**Table of ionisation energy and electron affinity for sheets that contain titanium**

Below are 11 sheets that contain titanium with their ionisation energy and electron affinity. The values come from calculations with r2SCAN+rVV10, run in VASP 6.6.1. All calculations start from structures relaxed with PBE+D3(BJ).

```
crystal,form,ionisation energy (eV),electron affinity (eV)
TiSn2S6,single layer,6.712,5.83
TiBrN,single layer,6.554,5.67
Ti3SnS8,single layer,6.347,6.27
TiSn3Se8,2 layers,6.278,5.91
TiS2,single layer,5.904,5.80
TiSnSe4,2 layers,5.814,5.48
HfTiSe2S2,3 layers,5.666,5.58
TiCl3,single layer,5.566,5.27
HfTiSe3S,single layer,5.544,5.46
TiBr3,single layer,5.487,5.00
TiIrBr6,single layer,5.389,4.76
```

Crystals with a larger electron affinity mostly have a higher ionisation energy too. Not every pair fits. For Ti3SnS8 the electron affinity is 6.27 eV, for TiSn2S6 it is 5.83 eV, so Ti3SnS8 has the larger electron affinity. Its ionisation energy, 6.347 eV, is still lower than that of TiSn2S6, 6.712 eV. Of these crystals, TiSn2S6 has the highest ionisation energy, at 6.712 eV. TiIrBr6 has the lowest ionisation energy, at 5.389 eV.